For 11 crystals with the fcc structure, the longitudinal speed of sound, Poisson's ratio and transverse speed of sound given below were calculated with PET-OMat-S, using UPET 0.3.1.

<table>
<tr><th>crystal</th><th>longitudinal speed of sound (km/s)</th><th>Poisson's ratio</th><th>transverse speed of sound (km/s)</th></tr>
<tr><td>Ru</td><td>6.502</td><td>0.263</td><td>3.688</td></tr>
<tr><td>Ti</td><td>5.349</td><td>0.324</td><td>2.731</td></tr>
<tr><td>Ir</td><td>5.311</td><td>0.236</td><td>3.122</td></tr>
<tr><td>Fe</td><td>5.144</td><td>0.141</td><td>3.325</td></tr>
<tr><td>Sc</td><td>5.023</td><td>0.317</td><td>2.600</td></tr>
<tr><td>Mg</td><td>4.972</td><td>0.308</td><td>2.617</td></tr>
<tr><td>Zr</td><td>4.274</td><td>0.353</td><td>2.039</td></tr>
<tr><td>Pd</td><td>4.242</td><td>0.394</td><td>1.772</td></tr>
<tr><td>Ca</td><td>4.217</td><td>0.287</td><td>2.303</td></tr>
<tr><td>Pt</td><td>3.879</td><td>0.413</td><td>1.491</td></tr>
<tr><td>Ag</td><td>3.409</td><td>0.385</td><td>1.476</td></tr>
</table>

- In general, the transverse speed of sound is lower where the Poisson's ratio is higher.
- Although Ti has a higher Poisson's ratio than Ca (0.324 and 0.287), its transverse speed of sound of 2.731 km/s is higher than the 2.303 km/s of Ca.
- The Poisson's ratio is highest for Pt, at 0.413, and lowest for Fe, at 0.141.